This table brings together 6 crystals that contain germanium and their density of states near the Fermi level, degree of spin polarisation near the Fermi level and maximum atomic spin moment. The numbers come from r2SCAN calculations run in VASP. The mean atomic mass is not a result of the calculations. It follows directly from the formula.

| crystal | structure | DOS within 0.2 eV of the Fermi level (states/eV per atom) | degree of spin polarisation (%) | max. spin moment of an atom (μB) | mean atomic mass (u) |
|---|---|---|---|---|---|
| Mn2AlCo4Ge | P4/mmm | 0.437 | 61.00 | 3.102 | 56 |
| FeGe | P6_3/mmc | 0.810 | 47.87 | 2.647 | 64 |
| Co2PtGe | Heusler | 0.892 | 56.97 | 1.636 | 96 |
| Co2PdGe | Heusler | 0.835 | 56.35 | 1.562 | 74 |
| Co2MoGe | Heusler | 0.305 | 96.58 | 1.453 | 72 |
| Co2SiGe | Pmma | 0.492 | 71.45 | 0.950 | 55 |

If you sort the crystals by degree of spin polarisation near the Fermi level, the density of states near the Fermi level generally falls as you go, if not at every single step. Not all crystals follow this pattern. The degree of spin polarisation near the Fermi level is higher for Co2PtGe (56.97 %) than for FeGe (47.87 %), whereas the density of states near the Fermi level of Co2PtGe (0.892 states/eV per atom) is higher than that of FeGe (0.810 states/eV per atom).